Using MACE, we computed the maximum shift of a host atom and defect formation energy of 17 point defects in crystals that contain arsenic at the MACE-MPA-0 level. The results are listed in the table.

| crystal | crystal structure | defect | max. shift of a host atom (Å) | defect formation energy (eV) |
|---|---|---|---|---|
| Al3As2P | Imm2 | P vacancy, cell of 29 atoms | 0.327 | 3.589 |
| Nb4AsP3 | Pmm2 | P vacancy (site 3 of 3), cell of 31 atoms | 0.048 | 3.525 |
| Al3Ga3AsP5 | Cm | P vacancy (site 2 of 5), cell of 23 atoms | 0.427 | 2.892 |
| Al5As3P2 | Imm2 | Al-on-As antisite (site 2 of 2), cell of 30 atoms | 0.118 | 2.620 |
| CaCo2As2 | I4/mmm | Ca vacancy, cell of 24 atoms | 0.044 | 2.579 |
| In5As4P | R3m | In vacancy (site 1 of 5), cell of 29 atoms | 0.317 | 2.322 |
| Al7Sb3As4 | R3m | As interstitial, cell of 43 atoms | 1.183 | 2.272 |
| B12AsP | R3m | B-on-P antisite, cell of 56 atoms | 0.172 | 2.032 |
| In4As3P | R3m | In vacancy (site 4 of 4), cell of 31 atoms | 0.316 | 2.023 |
| GaAs | zinc blende | As vacancy, cell of 31 atoms | 0.465 | 1.861 |
| AlIn2As3 | I-4m2 | Al interstitial, cell of 31 atoms | 0.140 | 1.844 |
| Al4SbAsP2 | Cm | Al interstitial, cell of 33 atoms | 0.202 | 1.773 |
| InBSbAs | P3m1 | As-on-Sb antisite, cell of 36 atoms | 0.119 | 0.276 |
| In7As5P2 | R3m | As-on-P antisite (site 2 of 2), cell of 42 atoms | 0.086 | −0.108 |
| Ga2AsP | R3m | P-on-As antisite (site 1 of 2), cell of 32 atoms | 0.077 | −0.189 |
| Al6SbAs2P3 | C2 | P-on-As antisite, cell of 36 atoms | 0.072 | −0.316 |
| TaAsO5 | P4/nmm | Ta interstitial, cell of 29 atoms | 1.308 | −1.022 |

The maximum shift of a host atom does not follow the defect formation energy in any clear way across the table. Separating the 11 crystals that contain phosphorus from the rest gives mean values of the maximum shift of a host atom of 0.197 Å and 0.543 Å, respectively. The defects were treated as neutral, and their energies are referenced to atoms exchanged with the pure elements.